The table gives net spin moment per atom, work function and density of states near the Fermi level for 7 films that contain cobalt, calculated with PW91 in GPAW. Structures come from an earlier relaxation with PBEsol.

| crystal | crystal structure | film | net moment per atom (μB) | work function (eV) | DOS within 0.2 eV of the Fermi level (states/eV per atom) |
|---|---|---|---|---|---|
| FeCoB(110) | Fmmm | 7.1 Å | 1.0 | 4.506 | 0.7 |
| FeCo(010) | Cmmm | 10.0 Å | 2.2 | 4.161 | 1.0 |
| Al2CoCu(110) | P4/mmm | 4.0 Å | 0.2 | 4.531 | 0.7 |
| FeCoB2(010) | Pmc2_1 | 3.9 Å | 0.8 | 4.540 | 0.9 |
| CoIrRu(0001) | – | 13 Å, Co at the surface | 0.6 | 4.857 | 1.3 |
| Co2CuAg(010) | Cm | 7.7 Å | 0.8 | 4.285 | 1.0 |
| CoCu(11-20) | WC type | 7.4 Å | 0.8 | 4.464 | 1.1 |

The largest net spin moment per atom is that of FeCo(010), at 2.2 μB, and the smallest is that of Al2CoCu(110), at 0.2 μB. Broadly, net spin moment per atom falls as work function rises. FeCoB(110) and Co2CuAg(010) go against this tendency. The work function of FeCoB(110) is 4.506 eV and that of Co2CuAg(010) is 4.285 eV, but the net spin moment per atom of FeCoB(110), 1.0 μB, is larger than that of Co2CuAg(010), 0.8 μB. Averaged over the 3 crystals that contain iron, the net spin moment per atom is 1.3 μB, against 0.6 μB for the rest.